Exercise: comparing surface energy and mean nearest-neighbour distance across films with (11-20) faces

Let us work through a set of 12 films with (11-20) faces. Their surface energy and mean nearest-neighbour distance were calculated with SevenNet at the SevenNet-l3i5 level and are listed below.

```
crystal,crystal structure,film,surface energy (J/m²),mean nearest-neighbour distance (Å)
IrRu(11-20),R-3m,5.4 Å,3.2,2.65
NbSiC2(11-20),P3m1,4.8 Å,1.6,1.90
ZrTi2(11-20),P-6m2,11.7 Å,1.2,2.78
ZnGeN2(11-20),P3m1,4.8 Å,1.2,1.86
MgZnO2(11-20),P3m1,6.5 Å,1.1,1.93
AlAg(11-20),WC type,7.3 Å,0.9,2.71
KScO2(11-20),R-3m,6.4 Å,0.8,2.19
Si2Ge3C3(11-20),P3m1,4.9 Å,0.7,1.91
MgBe3O4(11-20),P3m1,7.2 Å,0.5,1.64
BaPtSb(11-20),P-6m2,6.8 Å,0.5,2.87
MgZn2Se3(11-20),P3m1,8.1 Å,0.4,2.46
ZnCdTeSe(11-20),R3m,6.6 Å,0.3,2.54
```

Plotting surface energy against mean nearest-neighbour distance for this table would show a scatter without a clear trend. If we sort by mean nearest-neighbour distance, BaPtSb(11-20) comes out on top with 2.87 Å and MgBe3O4(11-20) ends up last with 1.64 Å.